The table lists maximum shift of a host atom and outward shift of the neighbours for 14 germanium vacancies, calculated with PET-OMat-S in UPET 0.3.1.

```
crystal	crystal structure	defect	max. shift of a host atom (Å)	mean outward shift of neighbours (Å)
GeC	–	Ge vacancy, sheet, cell of 31 atoms	0.04	-0.03
MnCo2Ge	Heusler	Ge vacancy, cell of 31 atoms	0.05	0.00
Fe6Ge2B	P-62m	Ge vacancy, cell of 26 atoms	0.08	-0.07
SiGe3O8	P2/m	Ge vacancy (site 1 of 2), cell of 47 atoms	0.11	0.07
Ti2SiGe	Pmmm	Ge vacancy, cell of 31 atoms	0.11	-0.04
WMoSi3Ge	P4mm	Ge vacancy, cell of 23 atoms	0.14	-0.03
LaCu2Ge2	I4/mmm	Ge vacancy, cell of 24 atoms	0.17	-0.15
Si6Ge5Sn	P3m1	Ge vacancy (site 1 of 5), cell of 35 atoms	0.34	-0.33
SiGe3	P-4m2	Ge vacancy (next to 4 Ge), cell of 31 atoms	0.35	-0.32
SiGeN2O	Cm	Ge vacancy, −2.25% biaxial strain in the (100) plane, cell of 29 atoms	0.44	0.12
Si4Ge2SnC3	P3m1	Ge vacancy (3-fold site), cell of 29 atoms	0.46	-0.43
Si2Ge	C2/m	Ge vacancy (next to 2 Ge and 2 Si), cell of 23 atoms	0.47	-0.15
SiGe2Sn	P3m1	Ge vacancy (site 2 of 6), cell of 35 atoms	0.53	-0.51
Si3Ge	R-3	Ge vacancy, cell of 31 atoms	1.18	-0.38
```

The maximum shift of a host atom is largest for the Ge vacancy in Si3Ge (1.18 Å) and smallest for the Ge vacancy in GeC (0.04 Å). Crystals with a larger maximum shift of a host atom tend to have a smaller outward shift of the neighbours. Against the trend, the Ge vacancy in SiGeN2O, although its maximum shift of a host atom (0.44 Å) is larger than that of the Ge vacancy in Fe6Ge2B (0.08 Å), has an outward shift of the neighbours of 0.12 Å, which is larger than the -0.07 Å of the Ge vacancy in Fe6Ge2B. Splitting the table into the 10 crystals that contain silicon and the rest gives a mean maximum shift of a host atom of 0.41 Å for the first group and 0.09 Å for the second.